The table below collects the formation energy, transverse speed of sound and Young's modulus of 15 crystals that contain scandium, all of which were calculated at the PET-OMat-S level with UPET 0.3.1.

\begin{tabular}{lrrrr}
\hline
crystal & structure & formation energy (eV/atom) & transverse speed of sound (km/s) & Young's modulus (GPa) \\
\hline
Sc5ZrN6 & C2/m & -1.984 & 5.8 & 378 \\
ScAl2InN4 & R3m & -0.934 & 4.8 & 315 \\
ScVSi4 & F222 & -0.352 & 4.7 & 210 \\
YSc3InN5 & Cmcm & -1.423 & 4.7 & 288 \\
Y6ScAlN8 & C2/m & -1.635 & 4.4 & 257 \\
YSc2InN4 & Cm & -1.326 & 4.2 & 254 \\
ScInN2 & P4/mmm & -0.794 & 4.2 & 276 \\
Sc3Al3GaIn4BN12 & P3 & -0.772 & 3.7 & 177 \\
Sc3PbB & Pm-3m & -0.518 & 3.5 & 161 \\
ScIn5N6 & P-4m2 & -0.245 & 2.9 & 137 \\
ScAlP2 & R3m & -0.736 & 2.7 & 46 \\
ScTaIn2 & Cmmm & -0.091 & 2.2 & 117 \\
Sc4Au4Ge3Sn & P-43m & -0.714 & 2.1 & 95 \\
CaScBiTe2Se2 & P2/m & -1.103 & 2.0 & 55 \\
LiScCo4Se8 & F-43m & -0.541 & 1.1 & 18 \\
\hline
\end{tabular}

LiScCo4Se8 has the lowest transverse speed of sound in the table, 1.1 km/s, whereas that of Sc5ZrN6, 5.8 km/s, is the highest. Taken together, the entries show the transverse speed of sound growing with the Young's modulus in most cases, so that a higher Young's modulus mostly goes with a higher transverse speed of sound.

One pair that goes against it is ScInN2 and ScVSi4. Although ScInN2 has the higher Young's modulus, 276 GPa compared with 210 GPa, its transverse speed of sound of 4.2 km/s is lower than the 4.7 km/s of ScVSi4. The comparison of Sc4Au4Ge3Sn with ScAlP2 also breaks the pattern: with 95 GPa against 46 GPa, Sc4Au4Ge3Sn has the higher Young's modulus of the two, while its transverse speed of sound (2.1 km/s) is lower than that of ScAlP2 (2.7 km/s). For the 8 crystals that contain nitrogen, the mean transverse speed of sound comes to 4.3 km/s, and for the remaining crystals to 2.6 km/s.